**Crystals that contain titanium: calculated mean nearest-neighbour distance, density of states near the Fermi level and Fermi velocity**

Listed below are 7 crystals that contain titanium with their mean nearest-neighbour distance, density of states near the Fermi level and Fermi velocity, all calculated with r2SCAN using the unnamed code.

```
crystal            mean nearest-neighbour distance (Å)  DOS within 0.2 eV of the Fermi level (states/eV per atom)  mean Fermi velocity (×10⁵ m/s)
TiTaN (P3m1)                                      2.12                                                        0.3                           4.165
TiPtSi2 (Pmmm)                                    2.58                                                        0.5                           4.938
TiAg (I4_1/amd)                                   2.88                                                        0.6                           4.132
TiNbAl2 (I-4m2)                                   2.74                                                        0.6                           3.550
Ti2CuMo (Heusler)                                 2.68                                                        0.8                           3.743
HfTi3 (Imm2)                                      2.92                                                        0.9                           3.064
Ti3Ag (I4/mmm)                                    2.80                                                        1.4                           2.090
```

The largest mean nearest-neighbour distance in the table belongs to HfTi3, at 2.92 Å, and the smallest to TiTaN, at 2.12 Å. Most crystals with a larger mean nearest-neighbour distance also show a higher density of states near the Fermi level. The tendency does not hold for TiAg and Ti2CuMo. Although TiAg has a larger mean nearest-neighbour distance, 2.88 Å against 2.68 Å, its density of states near the Fermi level of 0.6 states/eV per atom is lower than the 0.8 states/eV per atom of Ti2CuMo.